Below are the volume per atom, density, formation energy and minimum optical phonon frequency of 6 crystals that contain sulfur, all calculated with PET-MAD-S 1.6+D3(BJ) in UPET.

```
crystal      structure  volume per atom (Å³)  density (g/cm³)  formation energy (eV/atom)  min. optical phonon at Γ (cm⁻¹)
WSeS            P6_3mc                19.240              8.5                      −0.813                             25.1
Re3S4Cl            P-1                20.297              7.4                      −0.771                             61.1
ZrHfTiS6            R3                21.295              4.4                      −1.787                             66.9
Ga8Te2Se5S        P3m1                25.412              5.1                      −0.615                             12.9
Al8Te3Se3S2         Pm                26.576              3.5                      −0.699                             17.1
In8Te2Se5S        P3m1                30.441              5.5                      −0.612                             11.6
```

Where the formation energy is higher, the minimum optical phonon frequency tends to be lower. Compare Re3S4Cl with WSeS. The formation energy of Re3S4Cl is higher (−0.771 eV/atom against −0.813 eV/atom), and still its minimum optical phonon frequency of 61.1 cm⁻¹ is higher than that of WSeS, which is 25.1 cm⁻¹.